We calculate the maximum atomic spin moments of 9 crystals of two elements. We use PBE and run the calculations in CP2K 2026.2. The table below shows the results. All structures are first relaxed with PBEsol. Only then do we compute the values. The mean atomic mass is not a calculated result. It follows from the formula alone.

```
crystal,structure,mean atomic mass (u),max. spin moment of an atom (μB)
Al3Co,P-6m2,34.97,0.52
NiO,Cmc2_1,37.35,1.49
FeCl3,ReO3 type,40.55,3.63
FeP,Pnma,43.41,0.80
CoCu,CsCl type,61.24,1.62
MnGe,P2_13,63.78,2.31
Cu2Ru,antifluorite,76.05,1.65
NiAg,NiAs type,83.28,0.32
VPb3,Pm-3n,168.14,3.53
```

The mean atomic mass neither rises nor falls in any clear way with the maximum atomic spin moment here. At the top of the maximum atomic spin moment scale stands FeCl3, with 3.63 μB. At the bottom stands NiAg, with 0.32 μB.